Calculated degree of spin polarisation near the Fermi level and density of states near the Fermi level of crystals that contain oxygen

Listed below are 13 crystals that contain oxygen together with their degree of spin polarisation near the Fermi level and density of states near the Fermi level, as calculated with vdW-DF-C09 in SIESTA 5.4.2. The mean atomic mass is not a result of the calculations. It follows directly from the chemical formula.

```
crystal             structure  degree of spin polarisation (%)  DOS within 0.2 eV of the Fermi level (states/eV per atom)  mean atomic mass (u)
FePbCO2                P4/mmm                               36                                                      0.412                    61
CaRh2O6                 P-31m                               33                                                      0.868                    38
VMoO5                    Amm2                               56                                                      0.399                    32
CaCo2O6                 P-31m                               87                                                      0.558                    28
CdNiO4                   Amm2                               11                                                      0.499                    39
SrFeO3       cubic perovskite                               29                                                      0.221                    38
Ba2Fe2S2OF2            I4/mmm                               53                                                      0.467                    56
SrTiO2                    R3m                               16                                                      0.614                    42
Sr2Fe2S2OF2            I4/mmm                               33                                                      0.550                    45
CaIr2O6                 P-31m                               45                                                      0.798                    58
VMnB2O6                   R-3                              100                                                      0.434                    22
NbMoO5                   Amm2                                1                                                      0.342                    38
VBrClO                   Imm2                              100                                                      0.439                    46
```

In this table, the degree of spin polarisation near the Fermi level and the mean atomic mass show no clear relation to each other. If we separate out the 3 crystals that contain vanadium, their mean degree of spin polarisation near the Fermi level comes to 85 %, while the rest average 34 %.